Crystals of four elements: density, mean nearest-neighbour distance, minimum optical phonon frequency and maximum zone-centre phonon frequency without LO shift

This page collects calculated density, mean nearest-neighbour distance, minimum optical phonon frequency and maximum zone-centre phonon frequency without LO shift for 11 crystals of four elements. The calculations were carried out in SevenNet at the SevenNet-0 level.

```
crystal             density (g/cm³)  mean nearest-neighbour distance (Å)  min. optical phonon at Γ (cm⁻¹)  max. phonon at Γ, no LO shift (cm⁻¹)
ZnCd2HgSe4 (P3m1)             5.860                                2.619                            23.77                                194.48
TaVSi2Ge2 (C2)                8.065                                2.578                            87.05                                321.71
Co3PdSiGe (Pm)                8.688                                2.349                            73.50                                364.31
MgCoNi2C (P4/mmm)             6.405                                2.050                           -45.84                                462.02
Li2IrOsO6 (R-3)               8.073                                1.946                            97.76                                668.52
HfTi2WO8 (Pm)                 6.976                                2.004                          -153.30                                688.77
Ba3HfTi2O9 (Pmm2)             6.572                                2.135                          -211.79                                696.69
LiHf2AlO6 (P4/mmm)            6.170                                2.170                          -319.51                                810.01
ScTa2AlO8 (Imm2)              6.827                                1.967                           103.43                                812.36
HfTi2Sn3O9 (P4mm)             6.152                                2.010                           -46.27                                877.31
HfSi2SnO8 (I-4m2)             6.021                                1.725                           134.83                                966.84
```

A tendency can be seen for the mean nearest-neighbour distance to be smaller in crystals whose maximum zone-centre phonon frequency without LO shift is higher. LiHf2AlO6 and Li2IrOsO6 go against this. Although the maximum zone-centre phonon frequency without LO shift of LiHf2AlO6 (810.01 cm⁻¹) is higher than that of Li2IrOsO6 (668.52 cm⁻¹), a larger mean nearest-neighbour distance is obtained for LiHf2AlO6: 2.170 Å against 1.946 Å. Among the listed crystals, the mean nearest-neighbour distance is largest for ZnCd2HgSe4, at 2.619 Å, and smallest for HfSi2SnO8, at 1.725 Å. Where a phonon frequency in the table is shown with a minus sign, an imaginary frequency is meant, and the structure is not stable in this form.